I ran PW91 calculations in VASP 6.6.1 on 9 crystals that contain germanium, and the table below collects their Poisson's ratio, elastic constant C12 and transverse speed of sound.

| crystal | structure | Poisson's ratio | C12 (GPa) | transverse speed of sound (km/s) |
|---|---|---|---|---|
| Ni3Ge | Cu3Au type | 0.3084 | 147.12 | 3.03 |
| HfPtGe | half-Heusler | 0.3245 | 122.71 | 2.19 |
| SiGe | zinc blende | 0.2040 | 46.62 | 3.81 |
| Si6GeSn | R3m | 0.2210 | 41.93 | 3.95 |
| SiGe5 | P-3m1 | 0.2037 | 32.48 | 3.14 |
| GeSe | R3m | 0.2270 | 24.74 | 2.16 |
| Si7Ge8Sn | P-4m2 | 0.2081 | 19.78 | 3.55 |
| GeS | rock salt | 0.2016 | 12.01 | 3.35 |
| GeSe | rock salt | 0.1996 | 8.67 | 2.84 |

The highest Poisson's ratio in the table belongs to HfPtGe, at 0.3245, and the lowest to GeSe (rock salt), at 0.1996. Crystals with a higher Poisson's ratio mostly have a higher elastic constant C12 as well, though not in every case. GeSe (R3m) and SiGe do not fit the tendency. With 0.2270 against 0.2040, GeSe (R3m) has the higher Poisson's ratio, while its elastic constant C12 of 24.74 GPa is lower than the 46.62 GPa of SiGe. Si7Ge8Sn compared with SiGe5 is a further case. Its Poisson's ratio is higher (0.2081 vs. 0.2037), and its elastic constant C12 is nevertheless lower (19.78 GPa vs. 32.48 GPa). Averaged over the 4 crystals that contain silicon, the Poisson's ratio is 0.2092, against 0.2522 for the rest.